## Crystals that contain cobalt: band gap on the k-point mesh and maximum atomic spin moment

We calculated the band gap on the k-point mesh and maximum atomic spin moment of 10 crystals that contain cobalt with r2SCAN in VASP, and the results are listed below. The crystal structures had been relaxed beforehand with PBE+U. Gaps under 0.1 eV are given as zero. We did not calculate the mean atomic mass. It is simply worked out from the chemical formula.

| crystal | structure | mean atomic mass (u) | gap on the k-point mesh (eV) | max. spin moment of an atom (μB) |
|---|---|---|---|---|
| CoBi2O4 | P4_2/mbc | 77 | 0.91 | 2.67 |
| Sr3Co2O5 | Immm | 46 | 0.94 | 2.50 |
| Ca2CoAs2O8 | C2/m | 32 | 1.99 | 2.69 |
| CsHfCoO4 | Imm2 | 62 | 0.69 | 2.91 |
| NaInCoF6 | P321 | 35 | 2.03 | 2.78 |
| CaCoSn2O6 | C2/c | 43 | 0.71 | 2.69 |
| V3CoO7 | R-3 | 29 | 0.71 | 2.59 |
| LiYCo6O8 | R3 | 36 | 0.66 | 2.53 |
| CoTeO3 | Pnma | 47 | 1.41 | 2.69 |
| Mn2CoCu3O6 | C2/m | 38 | 0.00 | 3.82 |

For these crystals, the maximum atomic spin moment and the band gap on the k-point mesh appear to vary independently of each other. The maximum atomic spin moment of CoBi2O4, 2.67 μB, is very close to that of Ca2CoAs2O8, 2.69 μB. Their band gap on the k-point mesh is not: 0.91 eV for CoBi2O4 and 1.99 eV for Ca2CoAs2O8.